### Ionisation energy, electron affinity and band gap of films that contain germanium: calculated values

The ionisation energy, electron affinity and band gap of 6 films that contain germanium have been calculated with PBEsol, using VASP. The results are collected in the following table. Prior to these calculations, all structures were relaxed with r2SCAN.

| crystal | crystal structure | film | ionisation energy (eV) | electron affinity (eV) | band gap (eV) |
|---|---|---|---|---|---|
| SiGe(110) | zinc blende | 21.8 Å, H-capped | 4.3 | 3.7 | 0.650 |
| Ge2SnTe2Se(11-20) | P3m1 | 4.2 Å | 4.8 | 4.0 | 0.872 |
| Si2GeSn(11-20) | P3m1 | 6.2 Å, H-capped | 5.0 | 3.3 | 1.723 |
| HfGeO4(100) | Cmmm | 6.5 Å | 8.1 | 6.3 | 1.761 |
| SiGeO4(100) | Cmmm | 9.2 Å | 7.8 | 5.1 | 2.667 |
| CsGeCl3(11-20) | R3m | 3.9 Å | 5.7 | 2.3 | 3.405 |

Crystals with a larger band gap tend to have a higher ionisation energy as well. An exception is found in CsGeCl3(11-20) and HfGeO4(100): the band gap of CsGeCl3(11-20) is larger (3.405 eV against 1.761 eV), yet its ionisation energy is lower (5.7 eV against 8.1 eV). The band gap ranges from 0.650 eV for SiGe(110) to 3.405 eV for CsGeCl3(11-20).